Crystals that contain oxygen: elastic constant C11 and elastic constant C12

All values below are calculated results, not measurements: elastic constant C11 and elastic constant C12 of 14 crystals that contain oxygen, obtained with MACE-MPA-0 using MACE 0.3.16.

| crystal | C11 (GPa) | C12 (GPa) |
|---|---|---|
| AlGaO3 (R32) | 410.3 | 166.2 |
| TiAl2PbO6 (P4/mmm) | 274.5 | 144.8 |
| GaInO3 (R-3) | 289.6 | 139.1 |
| Y2O3 (P-3m1) | 247.6 | 138.4 |
| LaGd3O6 (P3m1) | 208.5 | 131.2 |
| BaRuO3 (cubic perovskite) | 218.3 | 128.3 |
| Lu2Si3N4O3 (P-42_1m) | 279.1 | 115.3 |
| MgHfO3 (R-3) | 276.0 | 114.4 |
| Hf4Al2CO (P-3m1) | 223.7 | 84.0 |
| Sc3GaCu4O8 (P-3m1) | 200.6 | 79.4 |
| ScInO2 (P6_3/mmc) | 219.3 | 71.0 |
| InCuO2 (R-3m) | 145.6 | 64.6 |
| InCuO (P4_322) | 59.2 | 47.2 |
| Na4RuO4 (I4/m) | 62.7 | 22.7 |

The highest elastic constant C11 in the table belongs to AlGaO3 (410.3 GPa), the lowest to InCuO (59.2 GPa). There is a positive tendency between elastic constant C11 and elastic constant C12. Where the elastic constant C11 is higher, the elastic constant C12 is mostly higher too.

The tendency breaks for Lu2Si3N4O3 and Y2O3. Although the elastic constant C11 of Lu2Si3N4O3 (279.1 GPa) is higher than that of Y2O3 (247.6 GPa), the elastic constant C12 of Lu2Si3N4O3 (115.3 GPa) is lower than that of Y2O3 (138.4 GPa). The 3 crystals that contain copper have a mean elastic constant C11 of 135.1 GPa, the rest a mean of 246.3 GPa.